### Young's modulus and density of crystals of space group Cm that contain phosphorus

For 15 crystals of space group Cm that contain phosphorus, the Young's modulus and density were calculated with PET-MAD-S 1.6 using UPET 0.3.1 and are given below.

```
crystal	Young's modulus (GPa)	density (g/cm³)
Ta3Nb3AsP5	249.24	9.03
Nb3AsP2	243.90	6.97
K8Sb5P	24.85	2.95
Al4InSb2P3	87.30	3.74
TaNb5AsP5	242.10	7.48
Al6GaAs6P	102.23	3.74
Ga2In2Sb2AsP	69.04	5.33
AlGaIn2P4	98.27	4.08
Al4Ga3As6P	102.41	4.20
Nb6AsP5	244.42	6.71
GaIn3P4	88.60	4.60
Al6GaInAs2P6	107.43	3.27
Al5Ga3As4P4	105.54	3.61
TaWMoP3	296.19	10.30
Ga7AsP6	118.87	4.32
```

- The density ranges from 2.95 g/cm³ for K8Sb5P to 10.30 g/cm³ for TaWMoP3.
- A higher Young's modulus is in general accompanied by a higher density.
- One departure is seen for Al6GaInAs2P6, whose Young's modulus of 107.43 GPa is higher than the 69.04 GPa of Ga2In2Sb2AsP, while its density of 3.27 g/cm³ is lower than the 5.33 g/cm³ of Ga2In2Sb2AsP.
- Al5Ga3As4P4 and GaIn3P4 constitute a further case that runs counter to the tendency. The Young's modulus is higher for Al5Ga3As4P4, at 105.54 GPa versus 88.60 GPa, whereas the density is lower for Al5Ga3As4P4 (3.61 g/cm³) than for GaIn3P4 (4.60 g/cm³).
- The mean density is 8.94 g/cm³ among the 3 crystals that contain tantalum and 4.46 g/cm³ among the others.